### Density and volume per atom for a set of crystals of space group P-6m2

In the following table, 7 crystals of space group P-6m2 are compared by their density and volume per atom, each value calculated with PBE in the unnamed plane-wave code.

| crystal | density (g/cm³) | volume per atom (Å³) |
|---|---|---|
| Na4Hg | 1.479 | 65.68 |
| GaSbTeSe2 | 3.322 | 47.68 |
| Ti3H2 | 3.790 | 12.76 |
| Bi3Br2 | 4.015 | 65.08 |
| Ga | 6.023 | 19.22 |
| Al2Pt | 8.186 | 16.84 |
| MnCu5 | 8.558 | 12.05 |

- On the whole, a larger volume per atom goes with a lower density in this table.
- An exception to the tendency is found in Ga and Ti3H2, where the volume per atom is larger for Ga (19.22 Å³ versus 12.76 Å³) while the density of Ga is higher (6.023 g/cm³ versus 3.790 g/cm³).
- Although Ga has the larger volume per atom, it is the denser of the two. The reason is that its atoms are heavier on average, with a mean atomic mass of 69.72 u against 29.12 u for Ti3H2, and density is mean atomic mass divided by volume per atom.
- Among these crystals, the largest volume per atom belongs to Na4Hg (65.68 Å³) and the smallest volume per atom to MnCu5 (12.05 Å³).